Screening of films with (100) faces that contain oxygen: electron affinity and maximum atomic spin moment

For each of 8 films with (100) faces that contain oxygen, the electron affinity and maximum atomic spin moment given in the table were obtained from PBE calculations carried out with the unnamed plane-wave code.

\begin{tabular}{lrrrr}
\hline
crystal & crystal structure & film & electron affinity (eV) & max. spin moment of an atom (μB) \\
\hline
YTiO3(100) & Pnma & 5.7 Å & 3.05 & 0.42 \\
TiVO4(100) & Pmn2\_1 & 7.3 Å & 4.20 & 0.54 \\
Sr2NiMoO6(100) & I4/m & 5.6 Å & 3.53 & 1.39 \\
Sr2NiWO6(100) & I4/m & 5.6 Å & 3.52 & 1.40 \\
CoCu2O3(100) & Pmmn & 3.8 Å & 5.66 & 1.84 \\
MgCoO2(100) & Pmn2\_1 & 8.2 Å & 3.71 & 2.37 \\
VMnO4(100) & Pmn2\_1 & 5.7 Å & 5.44 & 2.98 \\
GdScO3(100) & Pnma & 11.5 Å & 2.82 & 6.81 \\
\hline
\end{tabular}

Taken across the table, electron affinity and maximum atomic spin moment vary without any evident pattern between them.